For each of 6 crystals of space group P6_3mc, the following table gives the refractive index, mean nearest-neighbour distance and maximum zone-centre phonon frequency without LO shift as calculated with PBEsol in VASP 6.6.1.

```
crystal  long-wavelength refractive index  mean nearest-neighbour distance (Å)  max. phonon at Γ, no LO shift (cm⁻¹)
AlGa2N3                              2.31                                 1.92                                801.42
Mg2SeS                               2.11                                 2.48                                382.72
MgZnSe2                              2.45                                 2.47                                327.96
ScAl2N3                              2.36                                 1.92                                809.95
CuCNO                                2.07                                 1.35                               2393.53
ZnS                                  2.46                                 2.32                                337.94
```

With 2.48 Å, Mg2SeS shows the largest mean nearest-neighbour distance in the table, while the smallest mean nearest-neighbour distance, 1.35 Å, belongs to CuCNO. Crystals with a higher maximum zone-centre phonon frequency without LO shift tend to have a smaller mean nearest-neighbour distance. One deviation concerns Mg2SeS and MgZnSe2, where the maximum zone-centre phonon frequency without LO shift is higher for Mg2SeS (382.72 cm⁻¹, compared with 327.96 cm⁻¹ for MgZnSe2) but the mean nearest-neighbour distance of Mg2SeS (2.48 Å) is larger than that of MgZnSe2 (2.47 Å).